**Calculated density and formation energy of crystals of space group Amm2**

Listed below are 7 crystals of space group Amm2 with their density and formation energy, as obtained from r2SCAN calculations in VASP. The mean atomic mass follows directly from the formula of each crystal and is not a result of the calculations.

```
crystal	density (g/cm³)	formation energy (eV/atom)	mean atomic mass (u)
TiAlRu	6.34	-0.4742	58.6
Ti4NbW2MoSi8	6.82	-0.3275	60.8
Ga3InSb3As	5.48	-0.2147	95.5
CdSnP2	4.72	-0.0869	73.3
Ba3ZrTi2O9	5.97	-3.5155	49.5
K3TaNb2O9	5.38	-2.8676	41.9
KScSn2O6	5.22	-2.1966	41.7
```

The density is highest for Ti4NbW2MoSi8 (6.82 g/cm³) and lowest for CdSnP2 (4.72 g/cm³). Sorting the entries by formation energy does not bring the density into any clear order. Among the 3 crystals that contain titanium, the density averages 6.38 g/cm³. The other crystals average 5.20 g/cm³.